The bulk modulus and volume per atom shown below were not measured but calculated, with PBE in SIESTA 5.4.2, for 6 crystals of three elements. One column needs no calculation at all: the mean atomic mass comes straight from the formula of each crystal.

| crystal | structure | mean atomic mass (u) | bulk modulus (GPa) | volume per atom (Å³) |
|---|---|---|---|---|
| TiMoSi2 | P-6m2 | 50.0 | 158.69 | 15.1 |
| SnPbF4 | P4/mmm | 67.0 | 78.58 | 17.2 |
| AlAgSe2 | I-42d | 73.2 | 55.50 | 25.5 |
| La3AlN | Pm-3m | 91.5 | 67.29 | 26.9 |
| Cd2SeS | P-4m2 | 84.0 | 50.10 | 28.0 |
| Ga3InSb4 | P-43m | 101.4 | 41.58 | 32.1 |

Of all the crystals listed, Ga3InSb4 has the largest volume per atom (32.1 Å³) and TiMoSi2 the smallest (15.1 Å³). As a rule of thumb for this table, a higher mean atomic mass mostly comes with a larger volume per atom, even if not every pair of crystals follows it. An exception can be found in La3AlN and Cd2SeS. With 91.5 u, La3AlN has a higher mean atomic mass than Cd2SeS with 84.0 u, yet its volume per atom (26.9 Å³) is smaller than the volume per atom of Cd2SeS (28.0 Å³).